The table below lists minimum optical phonon frequency, elastic constant C11 and density for 13 crystals that contain silicon. All values were calculated with PBEsol in GPAW.

<table>
<tr><th>crystal</th><th>structure</th><th>min. optical phonon at Γ (cm⁻¹)</th><th>C11 (GPa)</th><th>density (g/cm³)</th></tr>
<tr><td>SiO2</td><td>P4_12_12</td><td>42.01</td><td>53</td><td>2.28</td></tr>
<tr><td>SiGeO4</td><td>F-43m</td><td>-134.98</td><td>162</td><td>2.36</td></tr>
<tr><td>Si5Ge</td><td>P3m1</td><td>80.83</td><td>179</td><td>2.87</td></tr>
<tr><td>Si5Ge</td><td>I-4m2</td><td>106.44</td><td>177</td><td>2.87</td></tr>
<tr><td>Si2Ge</td><td>P-3m1</td><td>69.74</td><td>171</td><td>3.40</td></tr>
<tr><td>SrSi2</td><td>P4_132</td><td>61.98</td><td>84</td><td>3.48</td></tr>
<tr><td>Al2Si2O7</td><td>Fd-3m</td><td>-181.46</td><td>591</td><td>3.99</td></tr>
<tr><td>NiRuSi4</td><td>P4/mmm</td><td>130.57</td><td>213</td><td>5.40</td></tr>
<tr><td>BeFeNiSi</td><td>F-43m</td><td>279.09</td><td>340</td><td>6.52</td></tr>
<tr><td>Fe3RuSi4</td><td>R3</td><td>188.38</td><td>413</td><td>6.94</td></tr>
<tr><td>HfSiC2</td><td>P-4m2</td><td>210.40</td><td>321</td><td>7.35</td></tr>
<tr><td>VIrSi</td><td>half-Heusler</td><td>255.42</td><td>295</td><td>9.74</td></tr>
<tr><td>WSiGe</td><td>I4mm</td><td>186.55</td><td>386</td><td>11.12</td></tr>
</table>

BeFeNiSi has the highest minimum optical phonon frequency in the table, at 279.09 cm⁻¹. Al2Si2O7 has the lowest, at -181.46 cm⁻¹. Crystals with a higher minimum optical phonon frequency mostly have a higher density as well. It is a tendency, not a strict rule. Against this, BeFeNiSi has a higher minimum optical phonon frequency than WSiGe (279.09 cm⁻¹ against 186.55 cm⁻¹). Its density, 6.52 g/cm³, is lower than that of WSiGe, 11.12 g/cm³. Please read the negative entries in the phonon table as imaginary frequencies. Each of them shows that the structure is not stable in this form.